### Crystals of space group P3m1, calculated Poisson's ratio and lattice parameter a

This record gives calculated Poisson's ratio and lattice parameter a for 13 crystals of space group P3m1. The calculations were run in SevenNet 0.13.0 with SevenNet-l3i5+D3(BJ).

```
crystal      Poisson's ratio   a (Å)
GaAlAs2               0.3189  4.0096
GaAlP2                0.2991  3.8432
Ga4TeSe2S             0.3312  3.7991
Sn4SeS7               0.2721  3.6820
ZnHgS2                0.3690  3.9724
TiSnSe3S              0.2924  3.6490
HfSn3Se6S2            0.2772  3.7635
AlIn2Sb3              0.3647  4.5311
TiSnSe4               0.3023  3.6833
MgCd3Te2Se2           0.3803  4.4545
GaInP2                0.2817  3.9991
Cd3Hg3Se5S            0.3972  4.3207
GaAlN2                0.2696  3.1492
```

The Poisson's ratio was highest for Cd3Hg3Se5S (0.3972) and lowest for GaAlN2 (0.2696). In most cases, the crystals with the larger lattice parameter a also showed the higher Poisson's ratio. The trend did not hold for GaInP2 compared with Ga4TeSe2S. Although GaInP2 had the larger lattice parameter a (3.9991 Å versus 3.7991 Å), its Poisson's ratio (0.2817) was lower than that of Ga4TeSe2S (0.3312). Comparing GaAlAs2 with ZnHgS2 gave one more exception. For GaAlAs2, the lattice parameter a was larger (4.0096 Å as opposed to 3.9724 Å), whereas the Poisson's ratio was lower (0.3189 as opposed to 0.3690). The 4 crystals that contain tin had a mean Poisson's ratio of 0.2860, the others one of 0.3346. It was not determined here whether each crystal could actually be produced. Some existed only as calculated structures.